### Crystals of space group P3m1 that contain aluminium: band gaps

None of the values in this table are measured. The band gaps of these 8 crystals of space group P3m1 that contain aluminium come from PBEsol calculations carried out in GPAW 26.7.0. Keep in mind that the structures were not relaxed with the same method: the relaxation was done with PBE. The mean atomic mass follows from the formula of each crystal and was not calculated.

```
crystal     mean atomic mass (u)  band gap (eV)
Al3InB2N6                     25          0.956
ScAl2BAs4                     51          0.225
ScAl2BP4                      29          0.782
Zr2NbMn8Al                    62          0.000
ScAl2BN4                      21          2.288
Ti3V3Al2C4                    33          0.000
AlGa2SbP2                     58          0.000
ScAl2BSb4                     75          0.000
```

Here is a clean trend down a group: ScAl2BN4 2.288 eV, ScAl2BP4 0.782 eV, ScAl2BAs4 0.225 eV, ScAl2BSb4 0.000 eV. The band gap falls with each step. As a rule, the crystals with a larger band gap have a lower mean atomic mass, though the rule is not strict.

A counterexample is ScAl2BAs4, which has a larger band gap than Ti3V3Al2C4 (0.225 eV against 0.000 eV) and still a mean atomic mass that is higher (51 u against 33 u). The mean band gap is 0.850 eV for the 5 crystals that contain boron and 0.000 eV for all the others.

Keep in mind that PBEsol tends to give band gaps below the measured values.